Surface energy and mean nearest-neighbour distance of films that contain aluminium

Each row is one of 11 films that contain aluminium. The columns give the surface energy and mean nearest-neighbour distance. These are calculated values (PET-OMAD-S, UPET).

| crystal | crystal structure | film | surface energy (J/m²) | mean nearest-neighbour distance (Å) |
|---|---|---|---|---|
| AlCdAsSe(11-20) | R3m | 4.1 Å | 0.453 | 2.44 |
| AlGa2InAs4(11-20) | R3m | 4.1 Å | 0.536 | 2.44 |
| Al2GaInSbAs3(010) | Cm | 8.3 Å | 0.602 | 2.49 |
| Al2InSbAs2(100) | Imm2 | 6.3 Å | 0.625 | 2.51 |
| AlGa2As2P(100) | I-4m2 | 5.9 Å | 0.790 | 2.40 |
| AlIn4As3P2(100) | C2 | 9.4 Å | 0.828 | 2.52 |
| AlIn2P3(010) | Cc | 18.2 Å | 0.832 | 2.41 |
| Al6In(100) | C2/m | 9.4 Å | 0.857 | 2.78 |
| Sr2AlPd2(100) | Fdd2 | 5.1 Å | 0.875 | 2.68 |
| AlCuO2(10-10) | P6_3/mmc | 7.4 Å | 1.034 | 1.84 |
| Sc3Al2N5(100) | C2/m | 4.4 Å | 3.247 | 1.96 |

We find no clear link between mean nearest-neighbour distance and surface energy in this data. The surface energy is highest for Sc3Al2N5(100) (3.247 J/m²) and lowest for AlCdAsSe(11-20) (0.453 J/m²).